Listed here are 10 point defects in crystals that contain bismuth with their defect formation energy and gap between filled and empty levels, calculated with PBE+D3(BJ) in GPAW.

```
crystal       crystal structure                                                                         defect  defect formation energy (eV)  gap between filled and empty levels (eV)
BiSb3Te3Se3                 R3m                              Bi-on-Sb antisite (site 2 of 3), cell of 30 atoms                         -0.36                                      0.04
BiSbSe3                     R3m  Bi-on-Sb antisite, −0.5% biaxial strain in the (0001) plane, cell of 35 atoms                         -0.33                                      0.03
Bi3SbTe5Se                   Cm                              Se-on-Te antisite (site 2 of 5), cell of 30 atoms                         -0.24                                      0.02
Bi3SbTe6                    R3m                              Sb-on-Bi antisite (site 3 of 3), cell of 30 atoms                          0.26                                      0.12
Bi3Sb3Te8Se                  Cm                              Sb-on-Bi antisite (site 2 of 3), cell of 30 atoms                          0.27                                      0.10
BiSb3Te5Se                  R3m                              Te-on-Sb antisite (site 2 of 3), cell of 30 atoms                          0.82                                      0.00
Bi4Sb2Te5Se                P3m1                              Te-on-Bi antisite (site 3 of 4), cell of 36 atoms                          1.31                                      0.00
BiSbTe2S                    R3m                                             Sb-on-S antisite, cell of 35 atoms                          1.75                                      0.00
BiSbTe2Se                  C2/m                                                   Se vacancy, cell of 29 atoms                          2.05                                      0.00
Bi2Sb2Te3Se3                R3m                                              Te interstitial, cell of 31 atoms                          2.13                                      0.00
```

Crystals with a higher defect formation energy mostly have a smaller gap between filled and empty levels. Compare the Sb-on-Bi antisite in Bi3SbTe6 and the Bi-on-Sb antisite in BiSb3Te3Se3. The defect formation energy is 0.26 eV for the Sb-on-Bi antisite in Bi3SbTe6 and -0.36 eV for the Bi-on-Sb antisite in BiSb3Te3Se3. The gap between filled and empty levels of the Sb-on-Bi antisite in Bi3SbTe6, 0.12 eV, is nevertheless larger than that of the Bi-on-Sb antisite in BiSb3Te3Se3, 0.04 eV.

The defects are neutral. Their energies are for atoms exchanged with the pure elements.